## How crystals that contain strontium compare in density of states near the Fermi level and formation energy

For 11 crystals that contain strontium, the density of states near the Fermi level and formation energy were calculated with PBE in GPAW, and the table gathers the results. Mean atomic masses are fixed by the formula alone and are not outputs of the calculations.

| crystal | DOS within 0.2 eV of the Fermi level (states/eV per atom) | formation energy (eV/atom) | mean atomic mass (u) |
|---|---|---|---|
| SrAg4Bi2 (R-3m) | 0.17 | -0.215 | 133.9 |
| SrIn2Pt (Cmcm) | 0.44 | -0.671 | 128.1 |
| SrAg4Sb2 (R-3m) | 0.15 | -0.310 | 108.9 |
| SrHfZn2 (P4/mmm) | 0.61 | -0.081 | 99.2 |
| K2Ba3Sr3 (R3m) | 1.42 | 0.099 | 94.1 |
| SrZnPdGe2 (I-4m2) | 0.35 | -0.546 | 80.9 |
| SrZrRu2Si2 (P4mm) | 0.80 | -0.540 | 72.9 |
| SrZn2Si2 (Imm2) | 0.25 | -0.232 | 54.9 |
| BaSrRu2O6 (P4/mmm) | 0.47 | -1.738 | 52.3 |
| SrAl2SnO6 (P4/mmm) | 0.26 | -2.204 | 35.6 |
| SrNbAl2O6 (P-3m1) | 0.50 | -2.570 | 33.0 |

As far as this table goes, mean atomic mass and density of states near the Fermi level appear unrelated. The highest density of states near the Fermi level in the table belongs to K2Ba3Sr3, at 1.42 states/eV per atom, and the lowest density of states near the Fermi level to SrAg4Sb2, at 0.15 states/eV per atom.